The table below lists the mean nearest-neighbour distance, band gap and ionisation energy of 6 sheets that contain molybdenum, which I calculated with LDA in Quantum ESPRESSO.

| crystal | form | mean nearest-neighbour distance (Å) | band gap (eV) | ionisation energy (eV) |
|---|---|---|---|---|
| MoTe2 | single layer | 2.6984 | 1.21 | 5.09 |
| MoSe2 | turned 180°, Se over Se | 2.5007 | 1.45 | 5.57 |
| WMoS4 | single layer | 2.3816 | 1.85 | 6.05 |
| WMoTe4 | single layer | 2.6999 | 1.18 | 5.00 |
| MoS2 | 4 layers | 2.3793 | 0.86 | 5.46 |
| WMoSe4 | single layer | 2.5034 | 1.57 | 5.46 |

- WMoTe4 has the largest mean nearest-neighbour distance in the table, at 2.6999 Å, while the smallest mean nearest-neighbour distance, 2.3793 Å, belongs to MoS2.
- In general, the mean nearest-neighbour distance is smaller where the ionisation energy is higher, though not in every case.
- The tendency does not hold for MoSe2 and MoS2. The ionisation energy of MoSe2 is higher (5.57 eV, against 5.46 eV for MoS2). Its mean nearest-neighbour distance is larger (2.5007 Å, against 2.3793 Å).